For 8 crystals of space group C2/m we have calculated the band gap on the k-point mesh, formation energy and volume per atom with PBE+U, using VASP 6.6.1, and the results are collected in the following table. Zero stands for any gap under 0.1 eV. Unlike the other columns, the mean atomic mass is not calculated but simply read off from the formula.

| crystal | mean atomic mass (u) | gap on the k-point mesh (eV) | formation energy (eV/atom) | volume per atom (Å³) |
|---|---|---|---|---|
| Li2GdZn9 | 63 | 0.00 | −0.224 | 15.92 |
| Ba2Mn3Pd7O14 | 54 | 0.00 | −1.465 | 13.97 |
| Rb2TaVO6 | 50 | 2.03 | −2.646 | 16.26 |
| Cs2ZrFe3F12 | 42 | 3.19 | −3.148 | 18.36 |
| Mn4In2O9 | 40 | 0.23 | −1.734 | 12.58 |
| V4In2O9 | 38 | 0.34 | −2.159 | 13.84 |
| Li2Fe2TeO6 | 32 | 1.89 | −1.792 | 11.53 |
| CrAgS2O8 | 29 | 1.91 | −1.793 | 13.66 |

In most cases, a crystal with a higher mean atomic mass also has a larger volume per atom, though this should be read as a tendency rather than a strict rule. Li2GdZn9 is one case that doesn't fit. Its mean atomic mass of 63 u is higher than the 42 u of Cs2ZrFe3F12. Its volume per atom of 15.92 Å³ is smaller than the 18.36 Å³ of Cs2ZrFe3F12. Of the crystals in the table, Cs2ZrFe3F12 has the largest volume per atom, 18.36 Å³, and Li2Fe2TeO6 the smallest, 11.53 Å³.